For 10 films with (0001) faces we calculated the work function and surface energy with LDA in GPAW 26.7.0, and the results are in the table below.

```
crystal         crystal structure    film  work function (eV)  surface energy (J/m²)
Te(0001)                   P3_121  13.9 Å               4.909                    0.7
InMo3Se3(0001)             P6_3/m   4.5 Å               4.837                    1.1
Ti3AgS3(0001)            P6_3/mmc   8.9 Å               4.121                    0.9
Fe3Ge(0001)              P6_3/mmc   8.1 Å               4.901                    2.4
Mn3Ga(0001)              P6_3/mmc   4.0 Å               5.155                    2.1
Tl3Pb(0001)              P6_3/mmc   8.4 Å               3.985                    0.4
Hf(0001)                   P6/mmm   7.1 Å               3.477                    2.0
MnW3(0001)                   R-3m   5.3 Å               4.397                    3.5
KMo3S3(0001)               P6_3/m   6.6 Å               4.287                    1.3
MoSn2(0001)                P6_222  12.3 Å               4.475                    1.3
```

The surface energy ranges from 0.4 J/m² for Tl3Pb(0001) up to 3.5 J/m² for MnW3(0001). For these crystals, knowing the work function tells you little about the surface energy. Compare Te(0001) and Fe3Ge(0001). Their work functions are close, 4.909 eV and 4.901 eV, while their surface energies are clearly apart, 0.7 J/m² and 2.4 J/m².